I ran G0W0@PBEsol calculations in VASP for 16 crystals that contain sulfur, and the table gives their minimum direct gaps. For the structures, I used the result of a relaxation with PBEsol done before these runs. Mean atomic masses are taken from the formulas and are not calculated results.

| crystal | mean atomic mass (u) | minimum direct gap (eV) |
|---|---|---|
| RuS2 (Pa-3) | 55.1 | 0.8 |
| MgHgS2 (R3m) | 72.3 | 1.5 |
| Li3SbTe3S (R3m) | 69.7 | 1.3 |
| TlBiS2 (R-3m) | 119.4 | 0.5 |
| Sr4SeS3 (Pm-3m) | 65.7 | 3.7 |
| Sn4TeSeS2 (Pm) | 93.2 | 1.0 |
| KLiS (P4/nmm) | 26.0 | 4.8 |
| Zn2Cd2SeS3 (P3m1) | 66.3 | 2.1 |
| HgS (P3_121) | 116.3 | 1.7 |
| CaS (rock salt) | 36.1 | 4.9 |
| InS (Pnnm) | 73.4 | 2.2 |
| MgZn2S3 (P3m1) | 41.9 | 3.5 |
| CdZnS2 (P-4m2) | 60.5 | 2.4 |
| PbS (rock salt) | 119.6 | 0.6 |
| ZnBeS2 (P-4m2) | 34.6 | 4.3 |
| Be3CdSe3S (R3m) | 51.1 | 3.6 |

Of the crystals in the table, CaS has the largest minimum direct gap, at 4.9 eV, and TlBiS2 has the smallest minimum direct gap, at 0.5 eV. Where the mean atomic mass is higher, the minimum direct gap is mostly smaller. The tendency does not hold for InS and RuS2. With 73.4 u against 55.1 u, InS has the higher mean atomic mass, but its minimum direct gap, 2.2 eV, is larger than that of RuS2, 0.8 eV. These results say nothing about whether every crystal here can be made. Some are known only from calculations.